Summary of band gap and effective electron mass for crystals that contain boron

Using GPAW 26.7.0 with PBEsol+D3(BJ), we calculated the band gap and effective electron mass of 8 crystals that contain boron. The table summarizes the values. Structural relaxation was done in advance with PBE+D3(BJ), and these calculations start from the relaxed structures. The mean atomic mass column follows from the chemical formula and does not depend on the calculations.

```
crystal           mean atomic mass (u)  band gap (eV)  electron mass (mₑ)
CdB2I8 (P-3m1)                   104.5            0.7               0.288
CaB2I8 (P-3m1)                    97.9            1.3               0.392
InBAsN (P-6m2)                    53.6            0.6               0.184
AlBAsN (P-6m2)                    31.7            0.6               0.156
Al2GaBN4 (P-6m2)                  23.8            2.0               0.282
AlGa2B3N6 (Amm2)                  23.6            2.2               0.480
InB7N8 (Cmm2)                     18.9            2.6               0.732
B4PN3 (Imm2)                      14.5            0.4               0.329
```

The band gap ranges from 0.4 eV for B4PN3 to 2.6 eV for InB7N8. In most cases, a larger band gap goes together with a larger effective electron mass. Compare Al2GaBN4 and B4PN3: the band gap is larger for Al2GaBN4 (2.0 eV as opposed to 0.4 eV), yet the effective electron mass of Al2GaBN4 is smaller, at 0.282 mₑ against 0.329 mₑ.